### Longitudinal speed of sound, Poisson's ratio and transverse speed of sound of crystals of space group P4/mmm

Each row is one of 13 crystals of space group P4/mmm. The columns give the longitudinal speed of sound, Poisson's ratio and transverse speed of sound. These were calculated in VASP with PBEsol.

| crystal | longitudinal speed of sound (km/s) | Poisson's ratio | transverse speed of sound (km/s) |
|---|---|---|---|
| NaPb3 | 2.31 | 0.40 | 0.96 |
| CsKF2 | 3.50 | 0.30 | 1.87 |
| In2Ir | 3.89 | 0.32 | 2.01 |
| MnZn2Au | 4.10 | 0.35 | 1.96 |
| Y2BiAs | 4.20 | 0.25 | 2.42 |
| HfTaGe2 | 4.48 | 0.31 | 2.34 |
| BaTaAsO2 | 5.38 | 0.27 | 3.04 |
| Y2AsP | 5.66 | 0.22 | 3.37 |
| Nb5WMo4 | 5.81 | 0.34 | 2.89 |
| NiPtRu2 | 5.81 | 0.30 | 3.12 |
| SrHf2PbO6 | 5.87 | 0.27 | 3.31 |
| Co5Pd | 6.06 | 0.31 | 3.20 |
| NbAlRu2 | 6.65 | 0.29 | 3.63 |

The longitudinal speed of sound ranges from 2.31 km/s for NaPb3 to 6.65 km/s for NbAlRu2. Crystals with a higher transverse speed of sound mostly have a higher longitudinal speed of sound. The tendency does not hold for Y2AsP and Co5Pd. The transverse speed of sound of Y2AsP is higher (3.37 km/s, against 3.20 km/s for Co5Pd). Its longitudinal speed of sound is lower (5.66 km/s, against 6.06 km/s).